The table below lists 10 crystals of space group Fmm2 that contain sulfur with their Debye temperature and lattice parameter b, all calculated with PBEsol in the unnamed code.

| crystal | elastic Debye temperature (K) | b (Å) |
|---|---|---|
| GaCd2AgSe2S2 | 213 | 8.327 |
| Ag2HgGeSe2S2 | 187 | 8.256 |
| CdAg2GeSe2S2 | 201 | 8.208 |
| MgAg2GeSe2S2 | 213 | 8.144 |
| CdCu2SnSe2S2 | 246 | 8.003 |
| Zn2AlAgSe2S2 | 279 | 7.961 |
| Cu2HgSiSe2S2 | 262 | 7.884 |
| ZnAg2GeSe2S2 | 226 | 7.883 |
| CdCu2SiSe2S2 | 288 | 7.854 |
| MgCu2SiSe2S2 | 313 | 7.805 |

The lattice parameter b ranges from 7.805 Å for MgCu2SiSe2S2 up to 8.327 Å for GaCd2AgSe2S2. There is a tendency for the Debye temperature to be lower where the lattice parameter b is larger. Zn2AlAgSe2S2 has a larger lattice parameter b than ZnAg2GeSe2S2 (7.961 Å vs. 7.883 Å), yet the Debye temperature of Zn2AlAgSe2S2 is higher: 279 K vs. 226 K. The mean lattice parameter b is 7.848 Å among the 3 crystals that contain silicon and 8.112 Å among the others.